Using PBE in VASP, the volume per atom and density of states near the Fermi level were calculated for 10 crystals that contain sulfur, and the results are tabulated below.

```
crystal      structure  volume per atom (Å³)  DOS within 0.2 eV of the Fermi level (states/eV per atom)
WS3          ReO3 type                  25.7                                                        0.6
TaVS5             I4mm                  31.9                                                        0.6
VCrS4             Cmmm                  17.7                                                        0.6
InS        zinc blende                  31.5                                                        0.6
RhBiSO2           P4mm                  16.5                                                        0.5
TaNbS5            I4mm                  34.5                                                        0.4
Ir3Sn2S2          R-3m                  18.5                                                        0.4
ZrTaNbS6          P3m1                  18.1                                                        0.3
Cd4Te2SeS         P2/m                  25.4                                                        0.3
TiAu4S4          I-42m                  22.2                                                        0.0
```

The data show no evident relation between the density of states near the Fermi level and the volume per atom.